We report the calculated ionisation energy and minimum direct gap of 6 films that contain indium. All values come from revPBE+D3(BJ) runs in SIESTA. Before the calculations, each crystal structure was relaxed with PBE.

| crystal | crystal structure | film | ionisation energy (eV) | minimum direct gap (eV) |
|---|---|---|---|---|
| Al2In3Sb3As2(11-20) | R3m | 6.7 Å | 4.706 | 0.5 |
| Ga2In3Sb4As(11-20) | R3m | 6.8 Å | 4.490 | 0.6 |
| InN(10-10) | wurtzite | 6.2 Å | 5.019 | 0.8 |
| InCuSeS(010) | Cc | 8.1 Å | 4.885 | 0.8 |
| InHO2(100) | Pmn2_1 | 11.7 Å | 6.059 | 1.5 |
| In2SbP(11-20) | P3m1 | 4.4 Å | 5.022 | 1.8 |

InHO2(100) has the highest ionisation energy in the table at 6.059 eV, while Ga2In3Sb4As(11-20) has the lowest at 4.490 eV. A higher ionisation energy mostly goes with a larger minimum direct gap.

The trend does not hold for Al2In3Sb3As2(11-20) and Ga2In3Sb4As(11-20). Although the ionisation energy of Al2In3Sb3As2(11-20) is higher (4.706 eV versus 4.490 eV), its minimum direct gap, 0.5 eV, is smaller than that of Ga2In3Sb4As(11-20), 0.6 eV. InN(10-10) and In2SbP(11-20) have nearly the same ionisation energy (5.019 eV and 5.022 eV) but clearly different minimum direct gaps (0.8 eV and 1.8 eV).